## Computed minimum direct gaps for a set of crystals of three elements

The table lists the minimum direct gaps of 6 crystals of three elements, calculated with mBJ+SOC in VASP. The crystal structures were relaxed beforehand with PBE. The mean atomic mass column is derived from the formula, not from the calculations.

| crystal | structure | minimum direct gap (eV) | mean atomic mass (u) |
|---|---|---|---|
| ZnCdTe2 | P-4m2 | 1.6 | 108.2 |
| ZnCdSe2 | P-4m2 | 2.0 | 83.9 |
| In2AsP | P-4m2 | 0.7 | 83.9 |
| CdZnS2 | P-4m2 | 2.9 | 60.5 |
| YHSe | P-6m2 | 2.6 | 56.3 |
| ZrHfO4 | P-4m2 | 5.4 | 55.6 |

ZrHfO4 has the largest minimum direct gap in the table, at 5.4 eV, while In2AsP has the smallest, at 0.7 eV. There is a broad tendency for the mean atomic mass to fall as the minimum direct gap rises, with some exceptions. ZnCdTe2 and In2AsP run against this trend. The minimum direct gap of ZnCdTe2 is larger (1.6 eV versus 0.7 eV), while its mean atomic mass is higher (108.2 u versus 83.9 u).